With GPAW, the band gaps were computed at the PBEsol level for 9 crystals of space group Pm, which are collected in the following table. The crystal structures used here had been relaxed beforehand with r2SCAN. No calculation is required for the mean atomic mass, which is fixed by the formula.

| crystal | mean atomic mass (u) | band gap (eV) |
|---|---|---|
| Al2RhRu | 64 | 0.000 |
| Al3InAs4 | 62 | 1.124 |
| Si3Ge4Sn | 62 | 0.000 |
| TaSiC2 | 58 | 0.000 |
| Co3NiSiGe | 56 | 0.000 |
| Al3InP4 | 40 | 1.483 |
| Al3Ga5C6 | 36 | 0.593 |
| Al3InN4 | 31 | 2.104 |
| KNaH2S2 | 21 | 2.892 |

For most crystals in the table, a higher mean atomic mass is accompanied by a smaller band gap. One deviation is found for Al3InAs4 and Co3NiSiGe. The mean atomic mass is 62 u for Al3InAs4 and 56 u for Co3NiSiGe, while the band gap is 1.124 eV and 0.000 eV, so the band gap of Al3InAs4 is larger despite its higher mean atomic mass. For the series Al3InN4 2.104 eV, Al3InP4 1.483 eV, Al3InAs4 1.124 eV, where only one element changes down its group, the band gap is found to decrease monotonically.